**Density and volume per atom, computed for elemental crystals**

The table below lists density and volume per atom for 11 elemental crystals, all calculated with rVV10 in the unnamed code.

```
crystal  structure  density (g/cm³)  volume per atom (Å³)
Sn         diamond              5.3                  37.4
Te          P3_121              6.0                  35.5
Sn           Pm-3m              6.5                  30.4
Sn          I4/mmm              6.8                  28.9
Se        P4_2/mnm              4.6                  28.5
Ge         diamond              4.9                  24.4
S         P4_2/mnm              2.3                  23.3
N             C2/c              1.2                  19.9
O         P4_2/mnm              1.5                  17.5
C             Fmmm              2.2                   9.0
C          diamond              3.5                   5.8
```

In this set the density is highest for Sn (I4/mmm) (6.8 g/cm³) and lowest for N (1.2 g/cm³). The density and the volume per atom mostly rise together in this table. Sn (I4/mmm) runs against this tendency: its density of 6.8 g/cm³ is higher than that of Sn (diamond) (5.3 g/cm³), yet its volume per atom, 28.9 Å³, is smaller than the 37.4 Å³ of Sn (diamond). Mean atomic mass in u, divided by volume per atom in Å³ and multiplied by 1.6605, gives the density in g/cm³. Among the 3 crystals that contain tin, the density averages 6.2 g/cm³. The remaining crystals average 3.3 g/cm³.